I calculated the electron affinity, minimum direct gap and ionisation energy of 7 sheets that contain sulfur with r2SCAN+rVV10 in VASP, and the table below lists the results. All geometries come from an earlier relaxation with rev-vdW-DF2.

| crystal | form | electron affinity (eV) | minimum direct gap (eV) | ionisation energy (eV) |
|---|---|---|---|---|
| Sc2Ge2S5 | single layer | 5.01 | 1.2 | 6.2 |
| Sn2SeS | single layer | 3.35 | 1.3 | 4.5 |
| Ge4SeS3 | single layer | 3.40 | 1.4 | 4.8 |
| GeS | 3 layers | 3.55 | 1.6 | 5.1 |
| GeSnS2 | single layer | 3.81 | 1.9 | 5.0 |
| WS2 | 2 layers | 3.99 | 2.0 | 5.6 |
| SnSO4 | 2 layers | 4.16 | 4.2 | 8.4 |

- Crystals with a higher ionisation energy mostly have a larger electron affinity as well, though not in every case.
- One exception is GeS: its ionisation energy is higher than that of GeSnS2 (5.1 eV against 5.0 eV), yet its electron affinity is smaller (3.55 eV against 3.81 eV).
- SnSO4 has the highest ionisation energy in the table (8.4 eV), and Sn2SeS has the lowest ionisation energy (4.5 eV).